PET-OMAD-S calculations in UPET gave the longitudinal speed of sound, volume per atom, formation energy and Debye temperature listed here for 20 crystals that contain tellurium.

```
crystal             longitudinal speed of sound (km/s)  volume per atom (Å³)  formation energy (eV/atom)  elastic Debye temperature (K)
KNaAl2Te4 (I422)                                  3.02                 29.59                     -0.6974                          189.2
Sn6Te5Se (P2/m)                                   3.40                 30.18                     -0.3164                          194.2
AlInAg2Te4 (I-4)                                  3.39                 31.57                     -0.2453                          177.2
K3NaIn4Te8 (P422)                                 2.49                 32.45                     -0.6445                          145.1
Li2Al3AgTe6 (P31m)                                3.35                 26.10                     -0.4604                          172.6
Mg4Te2SeS (Cm)                                    4.12                 28.48                     -1.0442                          211.7
Sn4TeSe2S (C2/m)                                  3.63                 26.71                     -0.3953                          216.0
Ba4TeS3 (Pm-3m)                                   3.89                 34.73                     -1.9521                          220.7
CdPb4Te2Se3 (Cm)                                  3.11                 28.96                     -0.4405                          180.8
ZnGaInTe4 (I-4)                                   3.25                 31.02                     -0.3279                          192.4
ScNbGe2Te8 (Cm)                                   2.83                 27.57                     -0.3951                          178.4
InCuTe2 (I-42d)                                   3.47                 29.75                     -0.2127                          186.9
MgCd6Te6Se (Cm)                                   3.23                 33.18                     -0.4635                          160.3
Zn2Cd4Te4SeS (C2)                                 3.48                 29.33                     -0.4402                          183.4
In2Te5 (I4/m)                                     2.66                 33.16                     -0.2021                          164.2
Cs4SnTeS3 (R3m)                                   2.08                 39.87                     -0.9574                          104.8
GaIn2Te3 (P-3m1)                                  3.23                 27.50                     -0.2708                          182.4
In2Au2Te3S (C2)                                   2.81                 29.59                     -0.1757                          155.2
Sc2PbTe4 (Pnma)                                   3.29                 29.45                     -0.9564                          194.0
Mo6SbTe8 (R-3)                                    3.20                 24.19                     -0.1358                          182.3
```

Mg4Te2SeS has the highest longitudinal speed of sound in the table, 4.12 km/s, and Cs4SnTeS3 the lowest longitudinal speed of sound, 2.08 km/s. A higher longitudinal speed of sound tends to go with a higher Debye temperature. AlInAg2Te4 goes against this: its longitudinal speed of sound is higher than that of KNaAl2Te4 (3.39 km/s against 3.02 km/s), yet its Debye temperature is lower (177.2 K against 189.2 K). Crystals that contain selenium (6 in the table) average 3.50 km/s in longitudinal speed of sound, the rest 3.07 km/s.